The values in the following table, the mean nearest-neighbour distance and surface energy of 11 films that contain scandium, were obtained from LDA calculations in GPAW.

```
crystal,crystal structure,film,mean nearest-neighbour distance (Å),surface energy (J/m²)
ScRuGe(10-10),P-62m,5.9 Å,2.521,2.35
ScCoSi(010),Pnma,3.9 Å,2.265,2.24
Sc3AlIn2N6(100),C2/m,14.1 Å,2.107,2.15
ScZr2C3(001),I4/mmm,13.8 Å,2.268,2.03
KScO2(11-20),R-3m,4.8 Å,2.172,1.47
Sc2InN3(110),I4/mmm,6.7 Å,2.178,1.27
ScCoTeSe(11-20),P3m1,5.5 Å,2.407,1.06
ScSb(001),rock salt,11.5 Å,2.834,0.72
Sc2GeTe3Se(010),Imm2,5.7 Å,2.671,0.37
Sc2GeTe2Se2(100),Imm2,5.6 Å,2.585,0.30
ScIn3Te4(100),I-42m,12.4 Å,2.919,0.25
```

- The mean nearest-neighbour distance and the surface energy largely run against each other: a larger mean nearest-neighbour distance usually comes with a lower surface energy.
- Not every pair fits, however. Compared with KScO2(11-20), ScRuGe(10-10) has the larger mean nearest-neighbour distance, 2.521 Å against 2.172 Å, and still its surface energy of 2.35 J/m² is higher than the 1.47 J/m² of KScO2(11-20).
- At 2.35 J/m², the surface energy of ScRuGe(10-10) is the highest in the table. At the other end stands ScIn3Te4(100), whose surface energy of 0.25 J/m² is the lowest.
- If we separate the 4 crystals that contain tellurium from the rest, their mean surface energy is 0.49 J/m², compared with 1.75 J/m² for the rest.